Calculated values, PBE0 in VASP: band gaps for 13 crystals that contain germanium, one row per crystal. All geometries come from an earlier relaxation with PBEsol. The mean atomic mass is fixed by the formula, so it is not part of the calculated results.

| crystal | structure | mean atomic mass (u) | band gap (eV) |
|---|---|---|---|
| Si2GeN4 | Pm | 26.40 | 6.031 |
| SiGeO4 | C222_1 | 27.45 | 7.090 |
| TiGeO4 | F-43m | 30.75 | 6.838 |
| Si2GeSnO8 | C2 | 31.29 | 6.034 |
| Ge3N4 | P6_3/m | 39.13 | 4.428 |
| Si3Ge | R3m | 39.22 | 1.754 |
| Zr3Ge3N8 | R3 | 43.12 | 4.201 |
| Si5Ge3 | Pmm2 | 44.79 | 1.700 |
| Si10Ge5Sn | P1 | 47.67 | 1.769 |
| SiGe3 | P3m1 | 61.49 | 1.391 |
| Ca3GeSe4 | Pm-3m | 63.59 | 1.984 |
| SiGe4 | Imma | 63.72 | 1.479 |
| CoGe | P2_13 | 65.78 | 0.000 |

On the whole the mean atomic mass falls as the band gap rises, with some exceptions. I note Ca3GeSe4 as an exception. Against Si5Ge3, it has the larger band gap (1.984 eV against 1.700 eV), while its mean atomic mass is higher (63.59 u against 44.79 u). The same kind of break shows up for TiGeO4 and Si2GeN4. With 6.838 eV, TiGeO4 has a larger band gap than Si2GeN4 with 6.031 eV, but TiGeO4 ends up with the higher mean atomic mass, 30.75 u versus 26.40 u. Averaged over the 3 crystals that contain oxygen, the band gap is 6.654 eV. For the rest it is 2.474 eV. I get the smallest band gap for CoGe (0.000 eV) and the largest band gap for SiGeO4 (7.090 eV).